The following table gives calculated values for the longitudinal speed of sound and shear modulus of 11 crystals of two elements. All values come from PET-OMat-S calculations performed in UPET.

| crystal | longitudinal speed of sound (km/s) | shear modulus (GPa) |
|---|---|---|
| IrP3 (Im-3) | 6.6 | 108.80 |
| NbOs2 (cubic Laves) | 5.1 | 93.20 |
| TaFe3 (Fm-3m) | 4.9 | 69.67 |
| Si9C (Imm2) | 8.7 | 66.46 |
| Ni7Sb (Fm-3m) | 5.3 | 66.21 |
| LuAl2 (cubic Laves) | 5.1 | 63.25 |
| ZrB (rock salt) | 6.4 | 54.50 |
| Ge3As4 (P-43m) | 3.9 | 28.13 |
| TbBi (rock salt) | 3.0 | 26.10 |
| GeSn (NiAs type) | 3.1 | 11.23 |
| BiSb3 (Fm-3m) | 2.9 | 9.34 |

The extremes of the shear modulus in this set are IrP3, at 108.80 GPa, and BiSb3, at 9.34 GPa, the former being the highest and the latter the lowest. A higher shear modulus is usually accompanied by a higher longitudinal speed of sound in this table.

An exception is TaFe3 compared with ZrB. Its shear modulus is higher: 69.67 GPa versus 54.50 GPa. Its longitudinal speed of sound is lower: 4.9 km/s versus 6.4 km/s. The same irregularity appears in the comparison of NbOs2 with Si9C, where NbOs2 combines the higher shear modulus (93.20 GPa, against 66.46 GPa) with a longitudinal speed of sound that is lower (5.1 km/s, against 8.7 km/s). For Si9C the shear modulus is 66.46 GPa and for Ni7Sb it is 66.21 GPa, nearly the same value, but the longitudinal speed of sound is 8.7 km/s for the former and 5.3 km/s for the latter.